## Calculated change in volume per atom and distance to the site's neighbours of point defects in crystals that contain tin

This table summarizes change in volume per atom and distance to the site's neighbours of 11 point defects in crystals that contain tin, as computed at the GFN1-xTB level with tblite 0.8.0.

```
crystal   crystal structure                                                                defect  change in volume (%)  mean distance to neighbours (Å)
Si3Ge4Sn               Pmm2                                             C-doped, cell of 32 atoms                -4.262                            2.112
Si2Ge3Sn               C222                                             B-doped, cell of 24 atoms                -3.661                            2.188
Ge7Sn                  P3m1                                            Al-doped, cell of 32 atoms                -1.409                            2.471
Si5Sn3                  R3m  As-doped, +1.6% biaxial strain in the (0001) plane, cell of 32 atoms                -0.406                            2.541
Si5GeSn2                R3m                                            As-doped, cell of 32 atoms                 0.190                            2.554
Si2GeSn                P3m1                                                              5.56% Ga                 0.686                            2.557
Ge5Sn3               Pmc2_1                                                                10% As                 0.201                            2.576
SiGe6Sn5               P3m1                                                                20% Sb                 0.862                            2.653
GeSn            zinc blende                                                                25% In                -1.052                            2.655
Ge3Sn                 P-3m1                                            Sb-doped, cell of 32 atoms                 0.654                            2.773
Si3GeSn4                R3m                        25% In, +1% biaxial strain in the (0001) plane                 0.359                            2.789
```

In general, change in volume per atom and distance to the site's neighbours rise together in this set. An exception is Si2GeSn with 5.56% Ga, whose change in volume per atom of 0.686 % exceeds that of GeSn with 25% In (-1.052 %), yet whose distance to the site's neighbours (2.557 Å) is smaller than that of GeSn with 25% In (2.655 Å). An additional deviation involves SiGe6Sn5 with 20% Sb and Si3GeSn4 with 25% In. Despite a larger change in volume per atom of 0.862 % against 0.359 % for Si3GeSn4 with 25% In, SiGe6Sn5 with 20% Sb has a distance to the site's neighbours of 2.653 Å, which is smaller than the value of 2.789 Å for Si3GeSn4 with 25% In. Across the set, change in volume per atom spans -4.262 % (C-doped Si3Ge4Sn) to 0.862 % (SiGe6Sn5 with 20% Sb).